Calculations with VASP 6.6.1 at the r2SCAN level yielded the effective electron mass, formation energy and minimum direct gap reported below for 8 crystals that contain oxygen. The mean atomic mass is not a calculated result but follows directly from the chemical formula.

| crystal | structure | electron mass (mₑ) | formation energy (eV/atom) | minimum direct gap (eV) | mean atomic mass (u) |
|---|---|---|---|---|---|
| MgTa2O6 | Cmmm | 0.98 | -3.1163 | 3.024 | 53.6 |
| Ti2SiGeO8 | C2/m | 0.74 | -2.8379 | 1.588 | 27.0 |
| Ta2O5 | Pbam | 0.73 | -2.9981 | 3.467 | 63.1 |
| BaSrZr2O6 | Cmcm | 0.60 | -3.6358 | 3.966 | 50.3 |
| LuYO3 | cubic perovskite | 0.59 | -3.0854 | 1.200 | 62.4 |
| La3Si2N3O4 | I-4m2 | 0.50 | -2.4814 | 2.181 | 48.2 |
| GaSiO3 | P-31m | 0.40 | -2.4904 | 4.530 | 29.2 |
| CaZn3O4 | R-3m | 0.27 | -1.9294 | 2.276 | 37.5 |

The effective electron mass is largest for MgTa2O6 (0.98 mₑ) and smallest for CaZn3O4 (0.27 mₑ). A smaller effective electron mass is mostly found in crystals whose formation energy is higher. Not all pairs follow the trend. For Ti2SiGeO8, the formation energy is higher than for BaSrZr2O6 (-2.8379 eV/atom against -3.6358 eV/atom), while the effective electron mass of Ti2SiGeO8 (0.74 mₑ) is larger than that of BaSrZr2O6 (0.60 mₑ).